Below are work function and density of states near the Fermi level of 6 films that contain copper, all computed with WC using Quantum ESPRESSO. The geometries come from an earlier PBEsol relaxation.

```
crystal          crystal structure                    film  work function (eV)  DOS within 0.2 eV of the Fermi level (states/eV per atom)
BaCu4As2(10-10)               R-3m                   6.0 Å                3.31                                                       0.35
Hf2NiCu(010)                  Amm2                   9.7 Å                3.77                                                       0.96
Cu3Sn(0001)                      –  8 Å, Sn at the surface                4.54                                                       0.28
CuAg(111)                        –  9 Å, Cu at the surface                4.62                                                       0.30
CuAu2(0001)                  P-3m1                  13.3 Å                4.98                                                       0.29
TlCu2Se2(100)               I4/mmm                   7.6 Å                5.00                                                       0.53
```

TlCu2Se2(100) shows the largest work function here (5.00 eV), while BaCu4As2(10-10) shows the smallest (3.31 eV). In this set, the density of states near the Fermi level does not follow the work function in any clear way.